# Computed mean nearest-neighbour distance, formation energy and density for crystals that contain iron

For this sheet I ran PET-OMat-S calculations in UPET on 9 crystals that contain iron. The table gives the resulting mean nearest-neighbour distance, formation energy and density. The mean atomic mass is not a result of my calculations. It follows directly from the formula.

| crystal | structure | mean nearest-neighbour distance (Å) | formation energy (eV/atom) | mean atomic mass (u) | density (g/cm³) |
|---|---|---|---|---|---|
| Fe2PdPt | P3m1 | 2.60 | -0.03 | 103.3 | 12.28 |
| FeNiB2 | Amm2 | 1.96 | -0.30 | 34.0 | 7.11 |
| FeCu2SnS4 | Fmm2 | 2.32 | -0.34 | 53.7 | 4.47 |
| FeCoNiPt | R3m | 2.52 | 0.00 | 92.1 | 12.18 |
| Fe3C | Pnma | 1.98 | 0.02 | 44.9 | 7.90 |
| MnFe5Co2Ni2 | P4/mmm | 2.45 | 0.04 | 56.9 | 8.32 |
| Fe2Co2Au3 | I4mm | 2.61 | 0.12 | 117.2 | 13.56 |
| AlFe3Ge | Pm-3m | 2.35 | 0.78 | 53.4 | 5.42 |
| Fe3Co | Cmmm | 2.45 | -0.01 | 56.6 | 8.20 |

- I find the largest mean nearest-neighbour distance for Fe2Co2Au3 (2.61 Å) and the smallest for FeNiB2 (1.96 Å).
- Crystals with a larger mean nearest-neighbour distance mostly have a higher mean atomic mass as well.
- Not every pair follows this. For AlFe3Ge the mean nearest-neighbour distance is 2.35 Å and for FeCu2SnS4 it is 2.32 Å, so AlFe3Ge has the larger mean nearest-neighbour distance, yet the mean atomic mass of AlFe3Ge, 53.4 u, is lower than that of FeCu2SnS4, 53.7 u.